### Computed shear modulus, formation energy and mean nearest-neighbour distance of crystals of three elements

Listed are 16 crystals of three elements with their shear modulus, formation energy and mean nearest-neighbour distance, as calculated in SevenNet with SevenNet-l3i5.

```
crystal,structure,shear modulus (GPa),formation energy (eV/atom),mean nearest-neighbour distance (Å)
Y6SnPb,P4/mmm,13,-0.354,3.404
FeRu2Pb,Heusler,37,0.371,2.721
Ga2Pt3Sn2,Cm,21,-0.508,2.627
Ga3In2As5,C2,27,-0.301,2.532
MnCoNi6,P4/mmm,86,-0.028,2.486
TiMoP2,Imm2,72,-0.967,2.458
Mg4MnS5,P3m1,18,-1.253,2.446
Ni2RuSi6,I4/mmm,26,-0.409,2.358
InB4Sb5,Cm,36,0.396,2.331
ZrHfN2,P4/mmm,121,-1.754,2.286
Na3InO2,Pmmm,20,-0.906,2.284
LaScO3,R32,50,-3.392,2.202
TiTaC2,P4/mmm,189,-0.834,2.198
MgHf2O5,Cmcm,63,-3.332,2.026
YGaO3,R3c,61,-2.653,2.023
Ga4CO4,Cmc2_1,44,-1.332,1.900
```

Where the formation energy was higher, the mean nearest-neighbour distance was mostly larger too. The comparison of InB4Sb5 with Ga2Pt3Sn2 ran the other way. With 0.396 eV/atom against −0.508 eV/atom, InB4Sb5 had the higher formation energy, yet its mean nearest-neighbour distance of 2.331 Å was smaller than the 2.627 Å of Ga2Pt3Sn2. In formation energy, the table spanned −3.392 eV/atom (LaScO3) to 0.396 eV/atom (InB4Sb5).